The table below lists the work function and surface energy of 10 films with (001) faces, all calculated with PBEsol in Quantum ESPRESSO.

| crystal | crystal structure | film | work function (eV) | surface energy (J/m²) |
|---|---|---|---|---|
| Fe2Co(001) | Fmmm | 11.9 Å | 5.0 | 2.8 |
| NiCu2(001) | Immm | 11.2 Å | 4.7 | 2.1 |
| HfC(001) | rock salt | 13.9 Å | 4.2 | 1.9 |
| CoP(001) | Pnma | 13.7 Å | 5.1 | 1.8 |
| Ti2WGe6(001) | C222 | 20.1 Å | 4.0 | 1.7 |
| MnAlGe(001) | P4/nmm | 11.7 Å | 4.6 | 1.5 |
| Au(001) | fcc | 6.1 Å | 5.3 | 1.2 |
| Sr2CuO3(001) | Immm | 6.3 Å | 2.1 | 0.6 |
| NaNiSe2(001) | C2/c | 4.9 Å | 4.9 | 0.5 |
| AgF(001) | rock salt | 12.2 Å | 5.6 | 0.3 |

The surface energy ranges from 0.3 J/m² for AgF(001) up to 2.8 J/m² for Fe2Co(001). In this table the work function and the surface energy show no clear relation to each other.